Using SIESTA, the minimum direct gaps of 9 crystals of two elements were calculated with PBEsol+D3. The results are set out in the table below. All structures had first been relaxed with PBE, and the calculations were then done on them. The mean atomic mass follows from the formula of each crystal and is not among the calculated results.

| crystal | minimum direct gap (eV) | mean atomic mass (u) |
|---|---|---|
| Zn3P2 (P4_2/nmc) | 0.40 | 52 |
| InP (zinc blende) | 0.46 | 73 |
| SnO2 (Pa-3) | 0.49 | 50 |
| ZnO (wurtzite) | 0.85 | 41 |
| ZnS (P6_3mc) | 2.20 | 49 |
| Si3N4 (Fd-3m) | 3.17 | 20 |
| SiC (zinc blende) | 4.44 | 20 |
| Si3N4 (P31c) | 4.49 | 20 |
| SiO2 (P2_12_12_1) | 6.06 | 20 |

No crystal in the table exceeds SiO2 in minimum direct gap, which reaches 6.06 eV there, and none falls below Zn3P2, at 0.40 eV. There is a tendency for mean atomic mass and minimum direct gap to run in opposite directions: a higher mean atomic mass generally comes with a smaller minimum direct gap. Compare InP with Zn3P2. The mean atomic mass of InP is 73 u, that of Zn3P2 52 u, and yet the minimum direct gap of InP (0.46 eV) is larger than that of Zn3P2 (0.40 eV). If we separate the 4 crystals that contain silicon from the rest, we find a mean minimum direct gap of 4.54 eV for them and of 0.88 eV for the others.